## Transverse speed of sound and elastic constant C33 of crystals of three elements

For 9 crystals of three elements, the transverse speed of sound and elastic constant C33 given here were calculated with rev-vdW-DF2, using CP2K 2026.2.

```
crystal,structure,transverse speed of sound (km/s),C33 (GPa)
Hg2TeSe,R3m,1.2,63.0
Cd2SeS,P-4m2,1.7,61.9
SrAl2Te4,I422,1.9,75.9
Hg5Te4Se,I4/mmm,1.4,77.5
SrZrN2,R-3m,4.4,331.6
Hg2SeS,P-4m2,1.2,56.9
Zn2SeS,P-4m2,2.5,88.0
GaInN2,P-4m2,3.3,201.2
Cd2TeS,P4/mmm,2.1,110.3
```

In general, a higher transverse speed of sound goes together with a higher elastic constant C33 in this set, although the relation is not strict. An exception is Cd2SeS compared with Hg2TeSe: its transverse speed of sound is higher, 1.7 km/s against 1.2 km/s, yet its elastic constant C33, 61.9 GPa, is lower than the 63.0 GPa of Hg2TeSe. The transverse speed of sound decreases monotonically through the series Zn2SeS 2.5 km/s, Cd2SeS 1.7 km/s, Hg2SeS 1.2 km/s, in which one element descends its group.